Mean nearest-neighbour distance, elastic constant C44, elastic constant C12 and elastic constant C11 of crystals with the Heusler structure

Listed are 7 crystals with the Heusler structure with their mean nearest-neighbour distance, elastic constant C44, elastic constant C12 and elastic constant C11, as calculated with PET-OMat-S in UPET.

```json
[
  {"crystal": "Sr2SmIn", "mean nearest-neighbour distance (Å)": 3.6492, "C44 (GPa)": 20.0, "C12 (GPa)": 24.7, "C11 (GPa)": 14.31},
  {"crystal": "Cu2AgSn", "mean nearest-neighbour distance (Å)": 2.7563, "C44 (GPa)": 47.4, "C12 (GPa)": 96.0, "C11 (GPa)": 100.61},
  {"crystal": "LiAlAg2", "mean nearest-neighbour distance (Å)": 2.7442, "C44 (GPa)": 54.7, "C12 (GPa)": 59.6, "C11 (GPa)": 94.05},
  {"crystal": "InNi2Sn", "mean nearest-neighbour distance (Å)": 2.7364, "C44 (GPa)": 29.3, "C12 (GPa)": 101.3, "C11 (GPa)": 138.12},
  {"crystal": "TiCo2Hg", "mean nearest-neighbour distance (Å)": 2.6300, "C44 (GPa)": 58.1, "C12 (GPa)": 138.8, "C11 (GPa)": 187.03},
  {"crystal": "Cr2CoRh", "mean nearest-neighbour distance (Å)": 2.5507, "C44 (GPa)": 123.9, "C12 (GPa)": 192.3, "C11 (GPa)": 296.00},
  {"crystal": "AlCo2Ru", "mean nearest-neighbour distance (Å)": 2.5295, "C44 (GPa)": 131.2, "C12 (GPa)": 177.2, "C11 (GPa)": 205.17}
]
```

Where the elastic constant C11 is higher, the mean nearest-neighbour distance is mostly smaller. Against this tendency, Cu2AgSn has a higher elastic constant C11 than LiAlAg2 (100.61 GPa against 94.05 GPa) and still a larger mean nearest-neighbour distance (2.7563 Å against 2.7442 Å). Sr2SmIn has the largest mean nearest-neighbour distance in the table, 3.6492 Å. The smallest mean nearest-neighbour distance, 2.5295 Å, belongs to AlCo2Ru.